## Calculated volume per atom, density and minimum direct gap for crystals that contain magnesium

This table contains calculated values of the volume per atom, density and minimum direct gap for 11 crystals that contain magnesium. The calculations were made with PBE in CP2K 2026.2. Values of the mean atomic mass derive from the formula rather than from the calculations.

```
crystal             volume per atom (Å³)  density (g/cm³)  minimum direct gap (eV)  mean atomic mass (u)
MgF2 (Imma)                        19.49             1.77                    6.326                    21
MgH4Cl2O2 (C2/m)                   13.85             1.75                    5.280                    15
BaLi2MgAsPO8 (P3)                  12.28             3.95                    4.038                    29
MgTiO3 (R-3)                       10.65             3.75                    3.574                    24
Mg2GeO4 (P-3m1)                    11.66             3.77                    3.107                    26
MgZrAl2O6 (P4/mmm)                  9.77             4.51                    2.688                    27
MgV2O6 (C2/m)                      13.82             2.97                    2.645                    25
Mg4ZnCdO6 (P-3m1)                  10.60             4.84                    1.896                    31
MgZn2Cd2O5 (C2/m)                  11.68             6.54                    1.351                    46
MgZnTe2 (Cm)                       32.33             4.43                    1.250                    86
MgSnSeS (R3m)                      23.31             4.53                    0.693                    64
```

MgF2 has the largest minimum direct gap of the table, 6.326 eV, and MgSnSeS the smallest, 0.693 eV. Where the mean atomic mass is higher, the minimum direct gap is usually smaller. BaLi2MgAsPO8 does not follow this tendency. Compared with MgV2O6, it has the higher mean atomic mass (29 u against 25 u), but the larger minimum direct gap (4.038 eV against 2.645 eV). The 3 crystals that contain zinc have a mean minimum direct gap of 1.499 eV, the others one of 3.544 eV.